What follows is a table of net spin moments per atom for 6 crystals of space group Cmc2_1 that contain oxygen, computed with PBE+U in VASP. Only the mean atomic mass is not a calculated value here. It is taken from the formula of each crystal.

| crystal | net moment per atom (μB) | mean atomic mass (u) |
|---|---|---|
| ScV3CdO8 | 0.0 | 34 |
| Y3VO6 | 0.2 | 41 |
| V3Zn2CoO8 | 0.1 | 34 |
| Ca2MgV2O7 | 0.0 | 27 |
| SrTa2Fe2O9 | 0.0 | 50 |
| Ca3Mn2O7 | 0.5 | 29 |

I could not find any clear connection between the mean atomic mass and the net spin moment per atom in these crystals.